### Antimony vacancies in crystals that contain antimony, with calculated defect formation energy, maximum shift of a host atom and outward shift of the neighbours

Listed below are 14 antimony vacancies in crystals that contain antimony with their defect formation energy, maximum shift of a host atom and outward shift of the neighbours, as calculated with PET-OMAD-S in UPET 0.3.1.

| crystal | crystal structure | defect | defect formation energy (eV) | max. shift of a host atom (Å) | mean outward shift of neighbours (Å) |
|---|---|---|---|---|---|
| GaInBiSb | R3m | Sb vacancy, cell of 27 atoms | 1.299 | 3.132 | -0.764 |
| Sr3Zn4Sb4 | Immm | Sb vacancy (6-fold site), cell of 32 atoms | -0.164 | 1.657 | -0.644 |
| Al3SbAs2 | I-4m2 | Sb vacancy, cell of 29 atoms | 2.313 | 0.621 | -0.484 |
| Al2InSb3 | P3m1 | Sb vacancy (site 4 of 6), cell of 35 atoms | 1.949 | 0.557 | -0.443 |
| Ga4Sb3P | P-43m | Sb vacancy, cell of 31 atoms | 2.416 | 0.937 | -0.359 |
| AlBSb2 | R3m | Sb vacancy (next to 3 Al and 1 B), cell of 27 atoms | 0.908 | 0.623 | -0.327 |
| Ga3SbAsP | P3m1 | Sb vacancy, cell of 23 atoms | 1.952 | 0.555 | -0.317 |
| Al2BiSb | Pm | Sb vacancy (site 1 of 3), cell of 23 atoms | 3.070 | 0.812 | -0.259 |
| AlSb | – | Sb vacancy, sheet, cell of 35 atoms | 0.196 | 0.337 | -0.232 |
| Ge2Sb4Te5Se3 | – | Sb vacancy (site 2 of 4), sheet, cell of 27 atoms | 0.607 | 0.506 | -0.213 |
| BaSrPt2Sb6 | Amm2 | Sb vacancy (site 2 of 3), cell of 29 atoms | 0.740 | 0.334 | -0.190 |
| Au5Sb | R32 | Sb vacancy, cell of 23 atoms | 0.675 | 0.108 | -0.091 |
| Cu4SbAs | P4mm | Sb vacancy, cell of 23 atoms | 1.502 | 0.068 | -0.053 |
| NbCo2SbS2 | Pmn2_1 | Sb vacancy, cell of 23 atoms | 2.008 | 0.329 | 0.139 |

No crystal in the table exceeded the Sb vacancy in Al2BiSb in defect formation energy, which came to 3.070 eV, and none fell below the Sb vacancy in Sr3Zn4Sb4, at -0.164 eV. The maximum shift of a host atom and the defect formation energy showed no evident connection among these crystals. Although the maximum shift of a host atom of the Sb vacancy in Al3SbAs2 (0.621 Å) was close to that of the Sb vacancy in AlBSb2 (0.623 Å), the defect formation energy differed markedly between them, 2.313 eV against 0.908 eV. Defect energies were calculated for neutral defects, with atoms exchanged with the pure elements.